Point defects in crystals that contain magnesium: maximum atomic spin moment and gap between filled and empty levels

For 9 point defects in crystals that contain magnesium, the table reports the maximum atomic spin moment and gap between filled and empty levels, computed at the HSE06 level in VASP 6.6.1. The crystal structures were relaxed beforehand with PBEsol.

```
crystal    crystal structure                                              defect  max. spin moment of an atom (μB)  gap between filled and empty levels (eV)
MgTiO3                     –                   As-doped, sheet, cell of 30 atoms                              0.39                                      2.10
MgCdTe2                  R3m  14.3% V, +0.75% biaxial strain in the (0001) plane                              2.60                                      1.54
MgZn4CdO6                 Cm                          Mn-doped, cell of 24 atoms                              4.49                                      1.26
MgGeO3                  C2/m                                            16.7% In                              0.68                                      1.01
MgAl2H8                    –                   Pb-doped, sheet, cell of 44 atoms                              0.15                                      0.80
Mg2SiGeN4               P2_1                          Ga-doped, cell of 32 atoms                              0.32                                      0.22
Mg3Te2Se                Imm2                          Al-doped, cell of 30 atoms                              0.06                                      0.00
Mg3SbAs                   Pm                          Sn-doped, cell of 30 atoms                              0.26                                      0.00
MgCd2S3                 P3m1                           P-doped, cell of 24 atoms                              0.31                                      0.00
```

The 3 crystals that contain oxygen have a mean gap between filled and empty levels of 1.46 eV, compared with 0.43 eV for the others. As a tendency, the gap between filled and empty levels is larger for crystals whose maximum atomic spin moment is larger. One case that departs from this is Mn-doped MgZn4CdO6, whose maximum atomic spin moment of 4.49 μB exceeds the 0.39 μB of As-doped MgTiO3, while its gap between filled and empty levels of 1.26 eV is smaller than the 2.10 eV of As-doped MgTiO3.